In the table I have put together the net spin moment per atom, Fermi velocity and degree of spin polarisation near the Fermi level of 13 crystals of space group P-6m2. I calculated every value myself in FLEUR MaX-R8.1 at the PBEsol level.

| crystal | net moment per atom (μB) | mean Fermi velocity (×10⁵ m/s) | degree of spin polarisation (%) |
|---|---|---|---|
| Cr2SbTe | 1.48 | 3.902 | 27 |
| CoRu2Mo | 0.33 | 3.672 | 1 |
| NbCrSe2 | 1.05 | 3.474 | 38 |
| FeNiIr2 | 0.31 | 3.284 | 33 |
| Co2NiCu | 0.99 | 3.277 | 63 |
| FeNiPt2 | 1.03 | 3.062 | 58 |
| Co3Ni | 1.38 | 3.047 | 68 |
| Co3Pd | 1.34 | 3.023 | 67 |
| Co3Rh | 1.38 | 2.919 | 22 |
| Co3Ir | 1.23 | 2.647 | 2 |
| Fe2CoPt | 1.82 | 2.536 | 63 |
| V2SbTe | 0.82 | 2.471 | 39 |
| Ni3Cu | 0.40 | 2.129 | 74 |

I could not find any clear relation between the net spin moment per atom and the degree of spin polarisation near the Fermi level in this table.